### Crystals that contain strontium: maximum atomic spin moments

Calculated values of maximum atomic spin moments for 18 crystals that contain strontium follow. Method: PBE, program: SIESTA. The crystal structures had been relaxed with PBEsol before these calculations. Mean atomic mass needs no calculation. The formula fixes it.

| crystal | structure | mean atomic mass (u) | max. spin moment of an atom (μB) |
|---|---|---|---|
| Sr2CuWO6 | Fm-3m | 51.9 | 0.0 |
| SrCdRuO4 | I4mm | 52.2 | 0.1 |
| Sr2NbRuO6 | P4/mcc | 46.5 | 0.5 |
| Sr2NbRuO6 | P4/mbm | 46.5 | 0.8 |
| Sr3FeN3 | P6_3/m | 51.5 | 1.5 |
| Sr2NiWO6 | Fm-3m | 51.4 | 1.6 |
| Sr2MnCoO6 | P4/mmm | 38.5 | 2.4 |
| Sr2MnO4 | I4/mmm | 42.0 | 2.5 |
| SrCaTiMnO6 | Pmmm | 32.6 | 2.6 |
| Sr2CoMoO6 | Fm-3m | 42.6 | 2.6 |
| SrMnO3 | P6_3/mmc | 38.1 | 2.6 |
| SrCaMn2O6 | P4/mmm | 33.4 | 2.6 |
| Sr2MnAlO5F | Pmmm | 35.6 | 2.7 |
| SrCaHfMnO6 | Pmmm | 45.7 | 2.7 |
| Sr2ScMnO5F | Pmmm | 37.4 | 2.7 |
| SrZrFe2O6 | Imm2 | 38.7 | 2.8 |
| SrVBi2 | I4/mmm | 139.1 | 3.1 |
| SrMnOsO4 | I4mm | 56.7 | 4.5 |

Of all entries, SrMnOsO4 reaches the largest maximum atomic spin moment (4.5 μB), while Sr2CuWO6 has the smallest (0.0 μB). In this set, mean atomic mass shows no clear dependence on maximum atomic spin moment.